## Worked example: density, volume per atom and bulk modulus of crystals of space group P4/mmm that contain tin

Here we look at 15 crystals of space group P4/mmm that contain tin. Their density, volume per atom and bulk modulus, given in the table, come from calculations with PBEsol carried out in the unnamed code. Unlike the other columns, the mean atomic mass needs no calculation of this kind, since it follows from the formula.

| crystal | mean atomic mass (u) | density (g/cm³) | volume per atom (Å³) | bulk modulus (GPa) |
|---|---|---|---|---|
| SrCaSn2O6 | 46.11 | 5.8 | 13.2 | 160.00 |
| Hf2SnPbO6 | 77.89 | 9.3 | 13.9 | 176.53 |
| Sn3PbSe3S | 104.04 | 6.6 | 26.2 | 58.07 |
| PbSnS2 | 97.51 | 6.5 | 24.8 | 60.86 |
| Ba3ZrSn2O9 | 58.98 | 6.9 | 14.2 | 155.37 |
| SrTi2SnO6 | 39.81 | 5.6 | 11.8 | 188.56 |
| Al7Sn | 38.45 | 3.6 | 17.6 | 69.01 |
| CaSn3Se2S2 | 77.28 | 5.2 | 24.8 | 58.07 |
| Ca6GeSnO2 | 46.38 | 3.7 | 21.1 | 61.51 |
| BaSn2PbO6 | 67.79 | 8.2 | 13.8 | 157.14 |
| NiAu2Sn | 142.84 | 14.5 | 16.4 | 148.92 |
| Ge2SnPbSe4 | 98.38 | 6.6 | 24.7 | 58.52 |
| GeSnPb2Se4 | 115.20 | 7.2 | 26.4 | 55.99 |
| Si2GeSn | 61.88 | 5.2 | 19.7 | 81.19 |
| Sn3PbSeS3 | 92.31 | 6.2 | 24.9 | 60.54 |

The bulk modulus ranges from 55.99 GPa for GeSnPb2Se4 up to 188.56 GPa for SrTi2SnO6. There is a general tendency for the bulk modulus to be lower in crystals whose volume per atom is larger, even if not every pair follows it. One exception is PbSnS2 compared with Ge2SnPbSe4. Its volume per atom of 24.8 Å³ exceeds the 24.7 Å³ of Ge2SnPbSe4, while its bulk modulus of 60.86 GPa is higher than the 58.52 GPa of Ge2SnPbSe4. The 6 crystals that contain oxygen have a mean bulk modulus of 149.85 GPa, while the others average 72.35 GPa. Whether every crystal in the list can be made is not something these calculations reveal, and some of them exist only on paper.